**Effective hole mass, effective electron mass and band gap for crystals that contain nitrogen**

For 7 crystals that contain nitrogen, I calculated the effective hole mass, effective electron mass and band gap with r2SCAN+D4, using VASP 6.6.1. The values are collected below. The crystal structures had been relaxed with PBEsol before these calculations.

<table>
<tr><th>crystal</th><th>structure</th><th>hole mass (mₑ)</th><th>electron mass (mₑ)</th><th>band gap (eV)</th></tr>
<tr><td>InAlN2</td><td>R3m</td><td>0.4</td><td>0.164</td><td>1.27</td></tr>
<tr><td>AlGa2N3</td><td>Imm2</td><td>0.5</td><td>0.228</td><td>2.95</td></tr>
<tr><td>GaAlN2</td><td>R3m</td><td>0.5</td><td>0.236</td><td>3.19</td></tr>
<tr><td>AlGa2BN4</td><td>P-42m</td><td>0.6</td><td>0.290</td><td>3.37</td></tr>
<tr><td>AlB2N3</td><td>Imm2</td><td>0.7</td><td>0.399</td><td>3.58</td></tr>
<tr><td>Al5GaN6</td><td>P3m1</td><td>0.8</td><td>0.308</td><td>4.02</td></tr>
<tr><td>AlB4N5</td><td>R3m</td><td>1.0</td><td>0.500</td><td>3.28</td></tr>
</table>

At the upper end of the band gap values is Al5GaN6 with 4.02 eV. At the lower end is InAlN2 with 1.27 eV. There is a general tendency for the effective hole mass to be larger in crystals whose band gap is larger, with some departures. One departure from the trend: AlB2N3 has a larger band gap than AlB4N5 (3.58 eV versus 3.28 eV), while its effective hole mass is smaller (0.7 mₑ versus 1.0 mₑ).